Using MACE at the MACE-MPA-0 level, we calculated the mean nearest-neighbour distance, formation energy and density of 14 crystals that contain chromium. The results are tabulated below. Note on the mean atomic mass: it follows from the composition and is not an output of the calculations.

\begin{tabular}{lrrrr}
\hline
crystal & mean atomic mass (u) & mean nearest-neighbour distance (Å) & formation energy (eV/atom) & density (g/cm³) \\
\hline
CrFe3 (C2/m) & 55 & 2.422 & 0.15 & 7.97 \\
Nb2CrFe (P4/mmm) & 73 & 2.673 & -0.02 & 8.27 \\
V3Cr (Fm-3m) & 51 & 2.553 & -0.04 & 6.63 \\
TaCrC2 (P-6m2) & 64 & 2.040 & -0.04 & 9.19 \\
Cr2C (P-31m) & 39 & 1.946 & -0.12 & 6.63 \\
CrMoSiGe (P2\_1) & 62 & 2.447 & -0.22 & 7.19 \\
TiCrSi2 (Imm2) & 39 & 2.474 & -0.30 & 4.95 \\
TaCr3CN3 (P3m1) & 49 & 2.070 & -0.41 & 8.84 \\
CrWB2 (Amm2) & 64 & 2.023 & -0.46 & 11.47 \\
Cr2AlB2 (Cmmm) & 31 & 2.028 & -0.47 & 5.35 \\
Nb2CrCN2 (Imm2) & 46 & 2.106 & -0.63 & 7.45 \\
TiCrSiN (R3m) & 35 & 2.146 & -0.72 & 5.16 \\
Sr3CrN3 (P6\_3/m) & 51 & 2.122 & -0.88 & 4.26 \\
Ti3CrN4 (C2/m) & 31 & 2.067 & -1.44 & 5.65 \\
\hline
\end{tabular}

As a rule, though not in every case, the mean atomic mass is higher where the density is higher. Cr2C and Sr3CrN3 go against this tendency. Cr2C has the higher density (6.63 g/cm³ against 4.26 g/cm³), yet its mean atomic mass is lower (39 u against 51 u). Sr3CrN3 has the heavier atoms, yet Cr2C is the denser crystal. This comes from the larger volume per atom of Sr3CrN3, 19.9 Å³ against 9.7 Å³. Another such case is TaCr3CN3. Its density is higher than that of CrMoSiGe (8.84 g/cm³ and 7.19 g/cm³ respectively), yet its mean atomic mass is lower (49 u as opposed to 62 u). Since the atoms of CrMoSiGe take up more room (14.4 Å³ per atom against 9.2 Å³ for TaCr3CN3), CrMoSiGe ends up less dense than TaCr3CN3, even with heavier atoms. Averaged over the 3 crystals that contain titanium, the density is 5.25 g/cm³. The remaining crystals average 7.57 g/cm³. In terms of density, the extremes are CrWB2 (11.47 g/cm³) and Sr3CrN3 (4.26 g/cm³).